Poisson's ratio and volume per atom across crystals of space group Cm

Each row holds one of 10 crystals of space group Cm, with its Poisson's ratio and volume per atom as calculated by PET-OMat-S in UPET.

```
crystal         Poisson's ratio  volume per atom (Å³)
Cd6Te3SeS2               0.3453                31.588
Al3GaIn2Sb2As4           0.2606                27.558
Al2GaAsP2                0.2495                21.756
Ni3Sn2BiSb               0.3220                19.073
ZrNb3C2                  0.3351                14.928
NiCu2Ru                  0.3559                12.184
TaNbAl2O8                0.3083                12.151
Zr5Hf2CN6                0.2537                12.144
ScAl2Ga3N6               0.2731                11.826
Nb3CrC2N2                0.2693                10.695
```

The volume per atom varies without any clear dependence on the Poisson's ratio.